### A table of formation energy and minimum direct gap for crystals of space group Cm

Each row of the table below is one of 9 crystals of space group Cm. The columns give the formation energy and minimum direct gap, which we calculated with PBE in Quantum ESPRESSO 7.5.

| crystal | formation energy (eV/atom) | minimum direct gap (eV) |
|---|---|---|
| Sb2Te2Se | −0.163 | 0.2 |
| Ga6AsP5 | −0.278 | 1.0 |
| Mg2Cd3Te4Se | −0.673 | 1.1 |
| Si2GeC5 | 0.270 | 1.7 |
| Al4GaInN6 | −0.942 | 2.4 |
| Al3Ga5N8 | −0.822 | 2.6 |
| Hf3GeO8 | −2.910 | 3.3 |
| LaScTa2O8 | −3.127 | 3.8 |
| ZnBe5O6 | −2.451 | 4.1 |

When we sorted the crystals by minimum direct gap, the formation energy mostly went the other way: where the minimum direct gap was larger, the formation energy was usually lower. The trend did not hold for every pair. Si2GeC5 had the larger minimum direct gap (1.7 eV against 1.0 eV), yet its formation energy (0.270 eV/atom) was higher than that of Ga6AsP5 (−0.278 eV/atom). The 3 crystals that contain oxygen had a mean formation energy of −2.829 eV/atom. For the other crystals the mean was −0.435 eV/atom. The highest formation energy in the table belonged to Si2GeC5, with 0.270 eV/atom, and the lowest to LaScTa2O8, with −3.127 eV/atom.